### Minimum direct gaps of crystals that contain carbon

I calculated the minimum direct gaps of 8 crystals that contain carbon with PBE+D3(BJ), using GPAW 26.7.0, and collected the results in the following table. The crystal structures used here had been relaxed beforehand with PBEsol. No calculation was needed for the mean atomic mass, as it was obtained from the formula of each crystal.

```
crystal,mean atomic mass (u),minimum direct gap (eV)
SnC (P6_3mc),65,1.0
SnC (wurtzite),65,1.1
Si4PbC5 (P3m1),38,1.1
Si2SnC3 (I-4m2),35,1.7
Al5Ga5C6N2 (P3m1),32,1.1
Ge2CO6 (C2),28,3.9
SiCO4 (C222_1),17,6.7
MgCO3 (R-3c),17,5.7
```

- I found that a higher mean atomic mass usually went together with a smaller minimum direct gap.
- This did not hold for Si2SnC3 and Al5Ga5C6N2. The mean atomic mass of Si2SnC3 was higher, 35 u against 32 u, yet its minimum direct gap was larger, 1.7 eV against 1.1 eV.
- The mean minimum direct gap was 5.4 eV for the 3 crystals that contain oxygen and 1.2 eV for the remaining ones.